All the values in the table below come from calculations, not measurements: RPBE in PySCF 2.15.1 was used to work out the density of states near the Fermi level and work function of 7 films with (110) faces. These calculations start from crystal structures that had been relaxed with another method, namely PBEsol.

```json
[
  {"crystal": "Sn(110)", "crystal structure": "I4_1/amd", "film": "10.3 Å", "DOS within 0.2 eV of the Fermi level (states/eV per atom)": 0.53, "work function (eV)": 4.1},
  {"crystal": "TaNb(110)", "crystal structure": "CsCl type", "film": "13.9 Å", "DOS within 0.2 eV of the Fermi level (states/eV per atom)": 1.30, "work function (eV)": 4.7},
  {"crystal": "LiPb(110)", "crystal structure": "–", "film": "10 Å, Pb at the surface", "DOS within 0.2 eV of the Fermi level (states/eV per atom)": 0.46, "work function (eV)": 4.2},
  {"crystal": "Li(110)", "crystal structure": "–", "film": "10 Å, Li at the surface", "DOS within 0.2 eV of the Fermi level (states/eV per atom)": 0.49, "work function (eV)": 3.5},
  {"crystal": "Ta(110)", "crystal structure": "bcc", "film": "11.6 Å", "DOS within 0.2 eV of the Fermi level (states/eV per atom)": 1.30, "work function (eV)": 4.8},
  {"crystal": "La(110)", "crystal structure": "fcc", "film": "10.9 Å", "DOS within 0.2 eV of the Fermi level (states/eV per atom)": 1.39, "work function (eV)": 2.7},
  {"crystal": "W(110)", "crystal structure": "bcc", "film": "17.9 Å", "DOS within 0.2 eV of the Fermi level (states/eV per atom)": 0.59, "work function (eV)": 4.8}
]
```

In this table, the work function and the density of states near the Fermi level show no clear relation to each other.